Outward shift of the neighbours and maximum shift of a host atom of point defects in crystals that contain hafnium

For 10 point defects in crystals that contain hafnium, the outward shift of the neighbours and maximum shift of a host atom were calculated with MACE-MPA-0 using MACE 0.3.16, and the results are given below.

| crystal | crystal structure | defect | mean outward shift of neighbours (Å) | max. shift of a host atom (Å) |
|---|---|---|---|---|
| Hf2TiVO8 | Cm | O vacancy (next to 2 Hf and 1 V), cell of 35 atoms | 0.135 | 0.5 |
| HfSi2GeSn2N8 | Pm | N vacancy (site 5 of 8), cell of 27 atoms | -0.131 | 0.3 |
| Hf6Ga2Fe | P-62m | Ga vacancy, cell of 26 atoms | -0.067 | 0.3 |
| HfVO4 | Pmn2_1 | Hf-on-V antisite, cell of 24 atoms | 0.084 | 0.2 |
| ZrHfO4 | Pc | O vacancy (site 4 of 4), cell of 23 atoms | 0.040 | 0.1 |
| ZrHfTiN3 | P3m1 | Ti vacancy, cell of 23 atoms | 0.094 | 0.1 |
| HfTeS | – | S-on-Te antisite, sheet, cell of 36 atoms | -0.067 | 0.1 |
| HfNbCN | R3m | C vacancy, cell of 27 atoms | 0.068 | 0.1 |
| HfNb3C4 | R-3m | Nb vacancy (site 1 of 2), cell of 31 atoms | 0.062 | 0.1 |
| HfN | rock salt | Hf vacancy, cell of 31 atoms | 0.042 | 0.1 |

Among the listed crystals, the outward shift of the neighbours of the O vacancy in Hf2TiVO8 is largest and that of the N vacancy in HfSi2GeSn2N8 is smallest, with 0.135 Å and -0.131 Å respectively. The maximum shift of a host atom and the outward shift of the neighbours appear to be unrelated for the crystals listed here.